Crystals that contain titanium: minimum optical phonon frequency and Poisson's ratio

This section reports calculated values of the minimum optical phonon frequency and Poisson's ratio for 11 crystals that contain titanium. All calculations were carried out in UPET at the PET-OMAD-S level.

| crystal | structure | min. optical phonon at Γ (cm⁻¹) | Poisson's ratio |
|---|---|---|---|
| TiSe | WC type | 277 | 0.21 |
| Zr3Ti2VC6 | C2/m | 183 | 0.22 |
| ZrTi2CN2 | I4/mmm | 199 | 0.23 |
| HfTiN2 | P-6m2 | 184 | 0.25 |
| Ba2TiNbO6 | Fm-3m | 121 | 0.25 |
| HfTiTaN3 | P-3m1 | 70 | 0.29 |
| Ti3Ta2Nb2N7 | R3m | 73 | 0.30 |
| TiAl4 | I4/mmm | 76 | 0.30 |
| Ti2NbRu3 | P4/mmm | 104 | 0.32 |
| TiRu5W4 | P4/mmm | 49 | 0.32 |
| TiPdSi2 | Pmn2_1 | 97 | 0.36 |

The minimum optical phonon frequency ranges from 49 cm⁻¹ for TiRu5W4 to 277 cm⁻¹ for TiSe. The minimum optical phonon frequency and the Poisson's ratio show a broad tendency to run in opposite directions. Crystals with a higher minimum optical phonon frequency mostly have a lower Poisson's ratio. Against this tendency, Ti2NbRu3 has a higher minimum optical phonon frequency than HfTiTaN3 (104 cm⁻¹ and 70 cm⁻¹) but a higher Poisson's ratio (0.32 and 0.29). The results say nothing about whether every crystal listed can be produced. Some of them are known only from calculations.